# Calculated degrees of spin polarisation near the Fermi level of crystals that contain cobalt

The following entries cover 7 crystals that contain cobalt. Their degrees of spin polarisation near the Fermi level are calculated values, obtained with PBEsol in SIESTA. The calculations start from structures relaxed beforehand with r2SCAN. The column of mean atomic mass is fixed by the formula of each crystal and is not a computed result.

```
crystal     structure  mean atomic mass (u)  degree of spin polarisation (%)
TiTaCoRu         P4mm                 97.20                             9.51
MnCo2Pb       Heusler                 95.00                            43.95
MnCo2Sn       Heusler                 72.88                            72.65
NbCoCu           Imma                 71.80                             7.72
MnCo5Pd2       I4/mmm                 70.31                            64.55
Rb2ZnCoCl6      P-3m1                 50.79                           100.00
La2CoCuO6         R-3                 49.63                            82.10
```

A higher mean atomic mass generally goes with a lower degree of spin polarisation near the Fermi level in this table, with some exceptions. The tendency does not hold for MnCo2Pb and NbCoCu. With a mean atomic mass of 95.00 u, MnCo2Pb exceeds NbCoCu (71.80 u), while its degree of spin polarisation near the Fermi level of 43.95 % is higher than the 7.72 % of NbCoCu. MnCo2Sn and NbCoCu have almost the same mean atomic mass (72.88 u and 71.80 u), but their degrees of spin polarisation near the Fermi level differ clearly: 72.65 % against 7.72 %.